Change in volume per atom, distance to the site's neighbours and substitution energy of cadmium-doped crystals

The table below lists the change in volume per atom, distance to the site's neighbours and substitution energy of 10 cadmium-doped crystals, and every value in it was calculated with PBEsol in VASP 6.6.1.

| crystal | crystal structure | defect | change in volume (%) | mean distance to neighbours (Å) | substitution energy (eV) |
|---|---|---|---|---|---|
| BN | zinc blende | Cd-doped, cell of 54 atoms | 5.0 | 1.9360 | 12.27 |
| CuSe2 | Pnnm | Cd-doped, cell of 24 atoms | 3.5 | 2.7544 | -0.34 |
| Ga5In3N8 | P3m1 | Cd-doped, cell of 48 atoms | 1.5 | 2.2182 | 3.19 |
| Al5Mo | P6_322 | Cd-doped, cell of 36 atoms | 1.2 | 2.8317 | 1.27 |
| Pd2Si | I4/mmm | Cd-doped, +1.5% biaxial strain in the (001) plane, cell of 24 atoms | 1.1 | 2.7357 | 2.07 |
| Pd | fcc | Cd-doped, cell of 27 atoms | 1.0 | 2.7590 | -1.06 |
| SrAgAs | P6_3/mmc | Cd-doped, cell of 24 atoms | 0.9 | 2.6440 | 0.73 |
| Sc3InN4 | P4/mmm | Cd-doped, cell of 32 atoms | 0.3 | 2.3418 | 1.57 |
| KInTe2 | I4/mcm | Cd-doped, cell of 32 atoms | -0.6 | 2.8553 | 0.85 |
| Li | hcp | Cd-doped, cell of 48 atoms | -1.4 | 2.9573 | -0.70 |

If we sort the table by substitution energy, Cd-doped BN comes out on top with 12.27 eV, and Cd-doped Pd sits at the bottom with -1.06 eV. As a rule of thumb for this table, a higher substitution energy mostly comes with a smaller distance to the site's neighbours, even if not every pair of crystals follows it. We should not expect the rule to hold for every pair. For Cd-doped Al5Mo and Cd-doped CuSe2, the substitution energy values are 1.27 eV and -0.34 eV, so Cd-doped Al5Mo has the higher one, but the distance to the site's neighbours values are 2.8317 Å and 2.7544 Å, and the distance to the site's neighbours of Cd-doped Al5Mo is larger. Among the crystals listed, 3 contain nitrogen. Their substitution energy averages 5.68 eV, compared with 0.40 eV for the others.

In this example the defects carry no charge, and their energies are for atoms exchanged with the pure elements.